# Calculated estimated Vickers hardness, density and Poisson's ratio of crystals that contain phosphorus

Calculated values (GFN1-xTB, tblite) of the estimated Vickers hardness, density and Poisson's ratio for 21 crystals that contain phosphorus follow. The formula alone determines the mean atomic mass given in the table.

```
crystal         structure  estimated Vickers hardness (GPa)  density (g/cm³)  mean atomic mass (u)  Poisson's ratio
B8P7N                P3m1                                22             2.96                 19.83            0.175
B5SbP4               Imm2                                18             3.90                 29.97            0.185
Al3Ga3AsP5             P1                                 5             3.27                 43.33            0.263
AlGaAsP        I2_12_12_1                                 5             3.79                 50.65            0.279
Ga5As4P               I-4                                 5             4.76                 67.93            0.280
Al5GaAs3P3             Cm                                 5             3.33                 43.53            0.287
Al5BP6                 Cm                                 6             2.32                 27.63            0.289
Al4Ga3InAs2P6          Cm                                 5             3.56                 47.98            0.293
Ga3InAs2P2             Pm                                 5             4.71                 66.97            0.295
Al5InAsP5              R3                                 5             2.99                 39.96            0.295
Al3As2P              Imm2                                 5             3.37                 43.63            0.298
Al4As3P             I-42m                                 5             3.50                 45.46            0.305
In6P5N               C222                                 4             4.76                 71.48            0.331
In3AsP2                Cc                                 3             4.93                 80.22            0.347
In3AsP2            P6_3mc                                 3             4.92                 80.22            0.347
In3AsP2              C222                                 3             4.93                 80.22            0.349
In5As2P3             Imm2                                 3             5.00                 81.69            0.349
In5SbP4               I-4                                 3             4.90                 81.98            0.355
In2AsP                 Cm                                 3             5.11                 83.88            0.357
In3AsP2             P-4m2                                 3             4.93                 80.22            0.359
Al5B2As5P2            R3m                                 4             3.68                 42.36            0.373
```

The highest Poisson's ratio in the table belongs to Al5B2As5P2 (0.373), the lowest to B8P7N (0.175). The tendency is clear but not strict: a higher estimated Vickers hardness usually means a lower Poisson's ratio.

Al5B2As5P2 and In3AsP2 (Cc) do not fit. The estimated Vickers hardness is higher for Al5B2As5P2 (4 GPa against 3 GPa), while the Poisson's ratio of Al5B2As5P2 is higher (0.373 against 0.347). The mean Poisson's ratio is 0.256 among the 4 crystals that contain boron and 0.317 among the rest.